VASP was used to calculate volume per atom and maximum atomic spin moment at the PBE level for 10 crystals of space group Pnma, and the table reports the values obtained. With PBE, calculated volumes usually exceed measured ones slightly, which makes the densities slightly too low.

<table>
<tr><th>crystal</th><th>volume per atom (Å³)</th><th>max. spin moment of an atom (μB)</th></tr>
<tr><td>CrCoSi</td><td>11.9</td><td>2.25</td></tr>
<tr><td>VCoSi</td><td>12.0</td><td>0.00</td></tr>
<tr><td>NiIrSi</td><td>12.5</td><td>0.00</td></tr>
<tr><td>SrCo4B</td><td>13.5</td><td>1.51</td></tr>
<tr><td>LuNiSi</td><td>16.1</td><td>0.00</td></tr>
<tr><td>BaMn4B</td><td>16.4</td><td>3.26</td></tr>
<tr><td>Sc3NiGe3</td><td>17.8</td><td>0.00</td></tr>
<tr><td>YMnNi</td><td>17.9</td><td>3.38</td></tr>
<tr><td>BaCoGe2</td><td>23.8</td><td>0.00</td></tr>
<tr><td>Sr2InFeSi2</td><td>24.3</td><td>0.77</td></tr>
</table>

Maximum atomic spin moment and volume per atom do not follow each other in any evident way here.